We calculate the change in volume per atom, maximum gap near the Fermi level and distance to the site's neighbours of 8 point defects in crystals that contain carbon with r2SCAN, using the unnamed code, and collect the results in the table below.

```
crystal  crystal structure                                                                defect  change in volume (%)  max. gap near the Fermi level (eV)  mean distance to neighbours (Å)
C                  diamond                                                               3.12% N                   0.6                                3.73                             1.60
GeC               wurtzite                                             P-doped, cell of 48 atoms                  -0.6                                2.66                             1.84
Y2C3N6                C2/m                                                              8.33% As                  23.9                                2.38                             1.79
HfSiC2              P6_3mc  Al-doped, +0.8% biaxial strain in the (0001) plane, cell of 32 atoms                   0.3                                1.36                             2.07
Si7SnC8                R3m                                                               3.12% B                   0.7                                0.78                             1.95
ScAl3C3           P6_3/mmc                                            Pb-doped, cell of 56 atoms                   1.6                                0.66                             2.23
TiSiC2                  Cm                                            As-doped, cell of 40 atoms                   3.4                                0.48                             2.31
SiC                    R3m                                                              3.12% Se                   2.2                                0.38                             2.31
```

Sort the table by distance to the site's neighbours, and the maximum gap near the Fermi level mostly decreases along it. P-doped GeC and Y2C3N6 with 8.33% As go against the tendency. The distance to the site's neighbours of P-doped GeC is larger (1.84 Å, compared with 1.79 Å), and still its maximum gap near the Fermi level is larger: 2.66 eV compared with 2.38 eV. If you average the maximum gap near the Fermi level over the 4 crystals that contain silicon, you get 0.75 eV. For the remaining crystals you get 2.36 eV.